Table of work function and mean nearest-neighbour distance for films with (001) faces that contain oxygen

The table lists the work function and mean nearest-neighbour distance of 19 films with (001) faces that contain oxygen. All values were calculated with PBE in CP2K 2026.2.

```
crystal,crystal structure,film,work function (eV),mean nearest-neighbour distance (Å)
Cr5S4O6(001),–,"7 Å, S at the surface",5.597,1.889
GeO2(001),I4_1/amd,13.7 Å,6.914,1.908
Ir2SnO6(001),–,"10 Å, Sn at the surface",4.835,1.970
Ir2GeO6(001),–,"10 Å, Ge at the surface",5.916,1.884
Ca2CuO3(001),–,"12 Å, Ca at the surface",2.672,2.092
SrRuO3(001),Pnma,8.3 Å,4.623,2.059
Nb2Ge3O10(001),–,"7 Å, Nb at the surface",3.051,1.903
Mn2CdO3(001),–,"7 Å, Mn at the surface",3.461,2.265
SrCaCuO3(001),–,"12 Å, Sr at the surface",1.976,2.111
SrCdFeO4(001),–,"12 Å, Cd at the surface",4.367,2.081
TiIr2WO8(001),Immm,9.8 Å,5.257,1.953
RuO2(001),rutile,4.6 Å,4.464,1.883
IrO2(001),–,"10 Å, Ir at the surface",4.937,1.929
SrFePbO4(001),–,"12 Å, Pb at the surface",3.542,2.100
Ir2SiO6(001),–,"10 Å, Si at the surface",7.033,1.796
RhO2(001),rutile,4.7 Å,5.460,1.908
CaMgCuO3(001),–,"12 Å, Mg at the surface",3.799,2.053
Sr2FeO4(001),–,"12 Å, Sr at the surface",2.329,2.112
ZrHfS2O2(001),–,"7 Å, S at the surface",4.327,2.172
```

The work function ranges from 1.976 eV for SrCaCuO3(001) to 7.033 eV for Ir2SiO6(001). Crystals with a larger work function mostly have a smaller mean nearest-neighbour distance. SrRuO3(001) is an exception. Its work function is larger than that of Nb2Ge3O10(001) (4.623 eV against 3.051 eV). But its mean nearest-neighbour distance is larger: 2.059 Å against 1.903 Å. The trend likewise fails for GeO2(001) and RuO2(001). With 6.914 eV, GeO2(001) has a larger work function than RuO2(001) at 4.464 eV. But GeO2(001) has a larger mean nearest-neighbour distance: 1.908 Å against 1.883 Å. Among the crystals, 3 contain calcium. On average, their work function is 2.816 eV. The remaining crystals average 4.757 eV.